### Calculated values of Poisson's ratio and Debye temperature for crystals of space group Amm2

I computed the Poisson's ratio and Debye temperature of 13 crystals of space group Amm2 at the MACE-MPA-0 level with MACE, and the table below summarizes the values.

| crystal | Poisson's ratio | elastic Debye temperature (K) |
|---|---|---|
| SrCaRu2O6 | 0.3062 | 490.95 |
| Mn3Al2Re | 0.2693 | 459.91 |
| TiAl4Co | 0.2927 | 511.69 |
| Fe2CoMo3B3 | 0.3180 | 564.02 |
| KScSn2O6 | 0.2811 | 480.20 |
| Cs2Y2Hg2SeS5 | 0.2684 | 181.74 |
| Li8SiGeO8 | 0.2533 | 681.97 |
| KHf2AlO6 | 0.3139 | 292.25 |
| SrTi2PbO6 | 0.2487 | 364.72 |
| MgZrHfO5 | 0.3069 | 443.05 |
| Mg4TeS3 | 0.3638 | 267.12 |
| Ni2Pd4Sn3 | 0.3756 | 250.45 |
| Al4AsP3 | 0.3050 | 476.69 |

Ni2Pd4Sn3 has the highest Poisson's ratio in the table, at 0.3756, while the lowest Poisson's ratio, 0.2487, belongs to SrTi2PbO6. Within this set, the Debye temperature and the Poisson's ratio vary without any evident connection.